The table below lists the maximum gap near the Fermi level and maximum atomic spin moment of 8 point defects in crystals that contain fluorine, all of which were calculated with PBEsol in Quantum ESPRESSO 7.5. We took the crystal structures as relaxed earlier with PBE.

| crystal | crystal structure | defect | max. gap near the Fermi level (eV) | max. spin moment of an atom (μB) |
|---|---|---|---|---|
| RhF3 | R-3c | Rh vacancy, cell of 31 atoms | 0.212 | 0.452 |
| AgHF2 | R-3m | F interstitial, cell of 53 atoms | 1.662 | 0.083 |
| BaLiGaF6 | P312 | H interstitial, cell of 28 atoms | 2.995 | 0.737 |
| KBe2BO3F2 | R32 | Ge-doped, cell of 36 atoms | 3.469 | 0.098 |
| CsBe2BO3F2 | R32 | B vacancy, cell of 35 atoms | 4.566 | 0.651 |
| NaYF4 | R-3m | 6.25% O | 5.413 | 0.760 |
| CaF2 | fluorite | La-doped, cell of 24 atoms | 6.524 | 0.192 |
| CsHF2 | I4/mcm | Cs vacancy, cell of 31 atoms | 6.650 | 0.042 |

Knowing the maximum atomic spin moment of a crystal in this table tells us little about its maximum gap near the Fermi level. Among these crystals, the Cs vacancy in CsHF2 has the largest maximum gap near the Fermi level, at 6.650 eV, while the Rh vacancy in RhF3 has the smallest, at 0.212 eV.